## Films that contain vanadium: work function, density of states near the Fermi level and surface energy

The table contains 9 films that contain vanadium together with their work function, density of states near the Fermi level and surface energy, which were calculated with r2SCAN in VASP 6.6.1.

```
crystal        crystal structure    film  work function (eV)  DOS within 0.2 eV of the Fermi level (states/eV per atom)  surface energy (J/m²)
V8N(100)                P4_2/mnm  12.9 Å               4.769                                                        1.0                   2.92
VMoN2(11-20)               P-6m2   4.2 Å               3.998                                                        0.7                   2.90
V8Pt(101)                 I4/mmm  11.4 Å               3.761                                                        1.0                   2.84
VRh8(100)                 I4/mmm   8.0 Å               4.395                                                        1.1                   2.60
V3Cu2(001)                I4/mmm  13.7 Å               4.583                                                        0.9                   2.24
VCrAs2(010)               Pmc2_1  12.3 Å               3.425                                                        0.6                   2.22
Ti2VMoN2(100)               Imm2   4.0 Å               3.497                                                        0.8                   1.89
VC(001)                rock salt  16.5 Å               4.250                                                        0.6                   1.35
V3S4(0001)                P6_3/m   4.8 Å               4.683                                                        0.6                   0.95
```

Although the surface energy of V8N(100) (2.92 J/m²) was very close to that of VMoN2(11-20) (2.90 J/m²), the density of states near the Fermi level was clearly different: 1.0 states/eV per atom for V8N(100) and 0.7 states/eV per atom for VMoN2(11-20). I found that a higher surface energy usually went together with a higher density of states near the Fermi level. VMoN2(11-20) and VRh8(100) went against this. With 2.90 J/m², VMoN2(11-20) had a higher surface energy than VRh8(100), which had 2.60 J/m². Even so, the density of states near the Fermi level of VMoN2(11-20), 0.7 states/eV per atom, was lower than that of VRh8(100), 1.1 states/eV per atom.